**Crystals of three elements: median optical transition energy, reflectance at 589 nm and extinction coefficient at 193 nm**

Listed here are 8 crystals of three elements with their median optical transition energy, reflectance at 589 nm and extinction coefficient at 193 nm, as calculated with r2SCAN (shifted to the B3LYP gap) in VASP 6.6.1.

\begin{tabular}{lrrr}
\hline
crystal & median optical transition energy (eV) & reflectance at 589 nm (\%) & extinction coefficient at 193 nm \\
\hline
TiSnBr6 (Fm-3m) & 4.0 & 19.2 & 0.918 \\
ZnSnP2 (I-42d) & 5.1 & 31.0 & 2.874 \\
CsPbI3 (Cmcm) & 6.0 & 14.2 & 1.079 \\
CuInS2 (P-4m2) & 6.4 & 21.1 & 1.521 \\
CuBSe2 (I-42d) & 6.5 & 23.5 & 1.735 \\
CuBS2 (I-42d) & 7.7 & 20.9 & 1.926 \\
TiSnF6 (Fm-3m) & 7.8 & 5.4 & 1.177 \\
MgSiO3 (R-3) & 16.0 & 6.1 & 0.000 \\
\hline
\end{tabular}

Where one crystal has a higher extinction coefficient at 193 nm than another, its reflectance at 589 nm is usually higher too. TiSnF6 has a higher extinction coefficient at 193 nm than TiSnBr6 (1.177 against 0.918), yet its reflectance at 589 nm is lower: 5.4 % against 19.2 %.